Films that contain calcium: minimum direct gap, electron affinity and ionisation energy

Calculated minimum direct gap, electron affinity and ionisation energy are given for 6 films that contain calcium. The calculations used PBE+D3 and were run in CP2K. Structures were taken from a prior relaxation with PBE.

```json
[
  {"crystal": "BaCa2F6(010)", "crystal structure": "Immm", "film": "5.8 Å", "minimum direct gap (eV)": 5.085, "electron affinity (eV)": 2.00, "ionisation energy (eV)": 7.0},
  {"crystal": "CaH2(100)", "crystal structure": "Pnma", "film": "5.9 Å", "minimum direct gap (eV)": 3.358, "electron affinity (eV)": 2.41, "ionisation energy (eV)": 5.7},
  {"crystal": "Ca2NF(11-20)", "crystal structure": "R-3m", "film": "3.5 Å", "minimum direct gap (eV)": 0.826, "electron affinity (eV)": 1.73, "ionisation energy (eV)": 2.6},
  {"crystal": "CaGa2P2(11-20)", "crystal structure": "P6_3/mmc", "film": "3.9 Å", "minimum direct gap (eV)": 0.690, "electron affinity (eV)": 3.16, "ionisation energy (eV)": 3.8},
  {"crystal": "CaZn2As2(11-20)", "crystal structure": "P-3m1", "film": "6.3 Å", "minimum direct gap (eV)": 0.602, "electron affinity (eV)": 3.67, "ionisation energy (eV)": 4.3},
  {"crystal": "CaCd2As2(11-20)", "crystal structure": "P-3m1", "film": "8.9 Å", "minimum direct gap (eV)": 0.400, "electron affinity (eV)": 3.87, "ionisation energy (eV)": 4.3}
]
```

Crystals with a larger minimum direct gap tend to have a smaller electron affinity, though not in every case. The tendency does not hold for BaCa2F6(010) compared with Ca2NF(11-20). With a larger minimum direct gap (5.085 eV, against 0.826 eV for Ca2NF(11-20)), BaCa2F6(010) has a larger electron affinity, 2.00 eV against 1.73 eV.